This table collects 11 crystals of space group R3m together with their formation energy, mean nearest-neighbour distance and minimum direct gap. The values come from calculations with PBEsol, run in GPAW. The mean atomic mass in the table is not a result of the calculations. It follows directly from the chemical formula.

```
crystal,formation energy (eV/atom),mean nearest-neighbour distance (Å),minimum direct gap (eV),mean atomic mass (u)
MgSnSeS,-0.8502,2.7409,0.56,63.5
Mg2AsI,-0.6454,2.6092,0.69,62.6
AgBiTe2,0.0461,2.8365,0.69,143.0
K4BeAsP,-0.3778,2.7520,1.08,38.8
AlBSbAs,0.0537,2.2280,1.16,58.6
ZnPbTe2,-0.2117,2.7402,1.40,131.9
AlBPN,-0.7923,1.7658,1.55,20.7
TaCu3Te3Se,-0.2902,2.4912,1.60,104.2
CsAlBr2Cl2,-1.3031,2.6594,1.87,65.1
Mg3CdSe3S,-1.0904,2.5126,2.02,56.8
HfSi3O8,-2.8152,1.6476,4.56,32.6
```

Crystals with a larger mean nearest-neighbour distance mostly have a smaller minimum direct gap. Here is one case that does not fit: the mean nearest-neighbour distance is 2.6594 Å for CsAlBr2Cl2 and 2.2280 Å for AlBSbAs, while the minimum direct gap is 1.87 eV for CsAlBr2Cl2 and 1.16 eV for AlBSbAs, so CsAlBr2Cl2 has the larger minimum direct gap of the two.